### Mean nearest-neighbour distance and minimum direct gap of films that contain aluminium

For 18 films that contain aluminium, the mean nearest-neighbour distance and minimum direct gap listed here come from calculations with r2SCAN, carried out in the unnamed plane-wave code.

```
crystal	crystal structure	film	mean nearest-neighbour distance (Å)	minimum direct gap (eV)
TaAlO4(010)	Pbcn	16.9 Å	1.851	3.828
NaAlO2(11-20)	R-3m	8.6 Å	1.957	3.784
AlBiO3(11-20)	R-3	10.1 Å	1.910	3.099
AlCuO2(10-10)	P6_3/mmc	9.9 Å	1.850	2.378
ScAlGaN3(11-20)	P3m1	6.4 Å	1.886	2.363
AlP(10-10)	wurtzite	13.4 Å	2.331	2.313
AlBPN(11-20)	P3m1	7.9 Å	1.708	2.075
Al4C3(11-20)	R-3m	6.6 Å	1.947	1.964
Al5As2P3(100)	Imm2	7.9 Å	2.352	1.764
Sc4AlN5(100)	I4/m	6.9 Å	2.054	1.604
AlGa2As3(100)	Imm2	8.0 Å	2.432	1.587
Al2InN3(11-20)	P3m1	6.5 Å	1.867	1.585
AlWO4(110)	C2/m	9.7 Å	1.856	1.322
AlGaIn2Sb4(010)	Cm	9.1 Å	2.700	1.299
AlGa2In3P6(100)	C2	6.0 Å	2.387	1.034
AlIn4Sb5(010)	Cm	6.9 Å	2.769	0.701
GaAlAs2(100)	Pmn2_1	6.1 Å	2.438	0.629
AlGaSbP(11-20)	R3m	6.3 Å	2.426	0.458
```

Broadly speaking, a larger mean nearest-neighbour distance goes hand in hand with a smaller minimum direct gap in this table. The trend does not always hold. AlP(10-10) has a larger mean nearest-neighbour distance than AlWO4(110) (2.331 Å against 1.856 Å), yet its minimum direct gap is larger: 2.313 eV compared with 1.322 eV. The largest mean nearest-neighbour distance in the table belongs to AlIn4Sb5(010), at 2.769 Å, while AlBPN(11-20) sits at the other end with 1.708 Å. TaAlO4(010) and ScAlGaN3(11-20) are almost identical in mean nearest-neighbour distance, at 1.851 Å and 1.886 Å, yet their minimum direct gap differs clearly: 3.828 eV against 2.363 eV.